### Bulk modulus, shear modulus and formation energy across crystals of space group Pm

Values for bulk modulus, shear modulus and formation energy of 12 crystals of space group Pm come from MACE-MPA-0 calculations run in MACE 0.3.16.

```
crystal	bulk modulus (GPa)	shear modulus (GPa)	formation energy (eV/atom)
TaSi5C6	192.7	107	-0.09
GaIn2Sb3	43.5	20	-0.13
Mg4CdPdAs4	55.9	13	-0.43
SiGePb2O8	153.6	75	-1.50
Ti5Pd3Si8	127.2	44	-0.54
Al3Ga2InP6	86.2	41	-0.48
Ti2CoWSi4	166.3	63	-0.44
Ni7PdSi8	162.1	71	-0.50
CoPd6PtSi8	157.3	64	-0.56
MnFe5Co2NiPt	167.2	55	0.00
Mn3Cu2AuSn2	78.8	32	0.06
Fe2Ni5Pd4Pt	187.0	74	-0.04
```

There is no clear relation between the shear modulus and the formation energy in this table. Mean formation energy: -0.60 eV/atom for the 6 crystals that contain silicon, -0.17 eV/atom for the others.